Below are calculated values of density, elastic constant C12 and Young's modulus for 13 crystals that contain iron. The calculations used PET-OMat-S in UPET 0.3.1.

| crystal | structure | density (g/cm³) | C12 (GPa) | Young's modulus (GPa) |
|---|---|---|---|---|
| FeNiTeSe | P-6m2 | 7.6 | 63.9 | 46.84 |
| AlFeAsN | P3m1 | 4.5 | 65.7 | 56.60 |
| RbFeNiAs2 | I-4m2 | 5.5 | 25.0 | 58.93 |
| AlInFe2Cu2 | P-6m2 | 7.6 | 124.8 | 100.80 |
| Ti2AlFeO6 | R-3 | 4.3 | 126.6 | 133.46 |
| Fe4Co5Ni | P4/mmm | 8.4 | 171.1 | 180.74 |
| MnFe4Co2Pt | P4/mmm | 10.1 | 172.7 | 191.02 |
| Fe6CoPt | R-3m | 9.9 | 114.3 | 205.89 |
| MnFeNi5Pd | P4/mmm | 9.0 | 99.3 | 209.95 |
| Nb2Fe8WMo | P3m1 | 10.1 | 90.8 | 220.59 |
| Fe2SiGe | P-6m2 | 6.5 | 142.5 | 222.26 |
| HfInFeCo | F-43m | 11.2 | 97.5 | 224.75 |
| FeNiPtMo | P4mm | 12.5 | 81.7 | 261.60 |

The elastic constant C12 and the Young's modulus show no clear relation in this table. The mean elastic constant C12 is 138.9 GPa for the 4 crystals that contain cobalt. It is 91.1 GPa for the remaining ones.